A table of density, formation energy and mean nearest-neighbour distance for crystals of two elements

For this exercise we take 11 crystals of two elements and tabulate their density, formation energy and mean nearest-neighbour distance, values that were calculated with SevenNet-l3i5 using SevenNet 0.13.0. Unlike the other columns, the mean atomic mass needs no calculation of this kind, since it follows from the formula.

```
crystal    structure  density (g/cm³)  formation energy (eV/atom)  mean nearest-neighbour distance (Å)  mean atomic mass (u)
CoCu3           Pmmm              8.9                       0.092                               2.4879                 62.39
SiC           P6_3mc              3.2                      -0.268                               1.8941                 20.05
SiPb       CsCl type              8.1                       0.613                               3.1460                117.64
AgW2       CdI2 type             16.0                       0.743                               2.7545                158.52
Cu2Te           Cmcm              6.6                       0.086                               2.5149                 84.90
RhGe     zinc blende              7.3                       0.104                               2.3528                 87.77
PdSe          P4_2/m              7.5                      -0.329                               2.4753                 92.70
NbRu            R-3m              9.9                       0.017                               2.7779                 96.99
Al3W          I4/mmm              7.3                      -0.236                               2.7021                 66.20
ReMo            R-3m             15.0                       0.111                               2.8032                141.08
PtW3      Cu3Au type             19.4                      -0.031                               2.8268                186.65
```

The mean nearest-neighbour distance is largest for SiPb, at 3.1460 Å, and smallest for SiC, at 1.8941 Å. If we order the crystals by mean atomic mass, the mean nearest-neighbour distance mostly increases along the list, so a higher mean atomic mass tends to come with a larger mean nearest-neighbour distance. PdSe and Al3W go against this tendency. PdSe has the higher mean atomic mass (92.70 u against 66.20 u), yet its mean nearest-neighbour distance is smaller: 2.4753 Å against 2.7021 Å.